**Calculated net spin moment per atom and density of states near the Fermi level for a set of crystals of space group Cmcm**

For 8 crystals of space group Cmcm, the net spin moment per atom and density of states near the Fermi level listed in the table are results of calculations carried out with SIESTA at the WC level. The crystal structures used here had previously been relaxed with PBEsol.

```
crystal  net moment per atom (μB)  DOS within 0.2 eV of the Fermi level (states/eV per atom)
FeHO2                         1.0                                                      0.526
FeHS2                         0.2                                                      0.623
BaCoSO                        0.7                                                      0.623
LaCrGe2                       0.9                                                      0.578
MnCu2Sn                       0.8                                                      0.477
FeHSe2                        0.2                                                      0.774
Fe2CoPt                       1.9                                                      0.784
Co3SiGe                       0.2                                                      0.612
```

Within this table, the net spin moment per atom and the density of states near the Fermi level show no clear relation to each other. At one end of the range of densities of states near the Fermi level stands Fe2CoPt with 0.784 states/eV per atom, at the other MnCu2Sn with 0.477 states/eV per atom.